This memo covers 12 point defects in crystals that contain nickel. Their outward shift of the neighbours, maximum shift of a host atom and defect formation energy come from r2SCAN calculations run in VASP and are given in the table that follows.

\begin{tabular}{lrrrrr}
\hline
crystal & crystal structure & defect & mean outward shift of neighbours (Å) & max. shift of a host atom (Å) & defect formation energy (eV) \\
\hline
NiRu & R-3m & Ni-on-Ru antisite, cell of 32 atoms & -0.021 & 0.04 & -0.651 \\
AlNiCu & P3m1 & Al-on-Ni antisite, cell of 27 atoms & 0.009 & 0.07 & -0.526 \\
NiSi3P4 & I-42m & Ni-on-Si antisite (site 2 of 2), cell of 32 atoms & -0.052 & 0.06 & 0.017 \\
YNi2B2C & I4/mmm & C vacancy, cell of 29 atoms & 0.158 & 0.16 & 0.849 \\
Al4Ni3Pt & P4/mmm & Pt-on-Al antisite (13-fold site), cell of 32 atoms & 0.059 & 0.16 & 0.915 \\
HfAlNi & P-62m & Ni vacancy (6-fold site), cell of 26 atoms & -0.186 & 0.26 & 1.714 \\
Ni20Sn3B6 & Fm-3m & B vacancy, cell of 28 atoms & 0.007 & 0.03 & 1.905 \\
HfNi4As2 & P4\_2/mnm & Ni-on-Hf antisite, cell of 28 atoms & -0.018 & 0.28 & 2.491 \\
Co2NiS4 & spinel & S vacancy, cell of 27 atoms & 0.158 & 0.28 & 2.719 \\
NiAs & NiAs type & As-on-Ni antisite, cell of 32 atoms & 0.106 & 0.14 & 3.086 \\
Sc2Ni2BiSb & R3m & Ni-on-Sc antisite (10-fold site), cell of 24 atoms & -0.015 & 0.11 & 3.794 \\
HfTi3Ni4Si4 & P-43m & Ni-on-Ti antisite, cell of 24 atoms & -0.015 & 0.02 & 3.862 \\
\hline
\end{tabular}

There is no clear connection here between defect formation energy and outward shift of the neighbours. Of the crystals listed, the Ni-on-Ti antisite in HfTi3Ni4Si4 has the highest defect formation energy (3.862 eV) and the Ni-on-Ru antisite in NiRu has the lowest defect formation energy (−0.651 eV).

The pure elements serve as the source and sink for exchanged atoms, and all defects are neutral.